Status of the minimum direct gap and density calculations for crystals that contain lutetium

So far I have finished 9 crystals that contain lutetium. The table shows their minimum direct gap and density, all calculated with r2SCAN in VASP.

\begin{tabular}{lrrr}
\hline
crystal & structure & minimum direct gap (eV) & density (g/cm³) \\
\hline
LuYO3 & R-3c & 3.68 & 7.39 \\
LuZrNO2 & Pmma & 1.66 & 7.49 \\
Lu2CdS4 & spinel & 1.57 & 5.77 \\
LuGe3H3O6 & R3m & 2.56 & 4.34 \\
LuTaPb2O6 & P4/mmm & 1.46 & 10.03 \\
RbLuS2 & R-3m & 3.50 & 5.14 \\
LaLuY2O6 & Cm & 4.67 & 6.93 \\
LuScO3 & P2\_1/m & 4.62 & 7.43 \\
LuGaO3 & cubic perovskite & 4.36 & 8.99 \\
\hline
\end{tabular}

Among these results, LuTaPb2O6 has the smallest minimum direct gap (1.46 eV) and LaLuY2O6 the largest minimum direct gap (4.67 eV). I see no clear relation between density and minimum direct gap in this table. I compared LuYO3 and LuZrNO2, whose density is almost the same at 7.39 g/cm³ and 7.49 g/cm³. Their minimum direct gap, however, is clearly different, 3.68 eV for the first and 1.66 eV for the second. Whether all of these crystals can actually be made is not shown by calculations like these, and some of them exist only on paper.